The table contains 13 films that contain magnesium. For each crystal it shows the ionisation energy, surface energy, electron affinity and minimum direct gap, calculated with r2SCAN in GPAW 26.7.0.

| crystal | crystal structure | film | ionisation energy (eV) | surface energy (J/m²) | electron affinity (eV) | minimum direct gap (eV) |
|---|---|---|---|---|---|---|
| KMgBi(100) | P4/nmm | 7.3 Å | 3.696 | 0.457 | 2.95 | 0.76 |
| NaMgSb(101) | P4/nmm | 11.8 Å | 4.874 | 0.686 | 3.95 | 0.94 |
| MgHg2Te2S(11-20) | P3m1 | 8.9 Å | 5.656 | 0.192 | 4.19 | 1.46 |
| MgS2(11-20) | R-3m | 9.8 Å | 5.181 | 0.678 | 3.75 | 1.60 |
| MgCdTe2(11-20) | R3m | 11.4 Å | 5.794 | 0.333 | 3.54 | 2.26 |
| MgPbSe2(11-20) | R-3m | 8.1 Å | 5.322 | 0.371 | 3.20 | 2.27 |
| MgCdSeS(11-20) | P3m1 | 10.4 Å | 6.165 | 0.437 | 3.70 | 2.46 |
| MgInBr3(001) | Pnma | 22.7 Å | 5.896 | 0.074 | 3.60 | 2.62 |
| MgZn2Te3(11-20) | P3m1 | 4.4 Å | 5.834 | 0.271 | 2.81 | 3.03 |
| Sr2MgWO6(100) | I4/m | 5.5 Å | 4.994 | 1.231 | 1.93 | 3.07 |
| MgGeO2(001) | Pnma | 5.0 Å | 6.225 | 0.495 | 2.90 | 3.84 |
| Cs2MgCdBr6(10-10) | P-3m1 | 19.7 Å | 6.109 | 0.102 | 2.11 | 4.00 |
| MgH2(001) | rutile | 13.5 Å | 5.624 | 0.814 | 1.64 | 4.62 |

The minimum direct gap is largest for MgH2(001), at 4.62 eV, and smallest for KMgBi(100), at 0.76 eV. The minimum direct gap and the electron affinity tend to move in opposite directions: a larger minimum direct gap usually goes with a smaller electron affinity.

The tendency does not hold for MgCdSeS(11-20) and KMgBi(100). For MgCdSeS(11-20), the minimum direct gap is 2.46 eV and the electron affinity is 3.70 eV. For KMgBi(100), they are 0.76 eV and 2.95 eV. So MgCdSeS(11-20) has the larger minimum direct gap but the larger electron affinity. Likewise, MgInBr3(001) does not follow the tendency when set against MgPbSe2(11-20). With 2.62 eV, MgInBr3(001) has the larger minimum direct gap, while MgPbSe2(11-20) has 2.27 eV. The electron affinity of MgInBr3(001), however, is larger: 3.60 eV, where MgPbSe2(11-20) has 3.20 eV.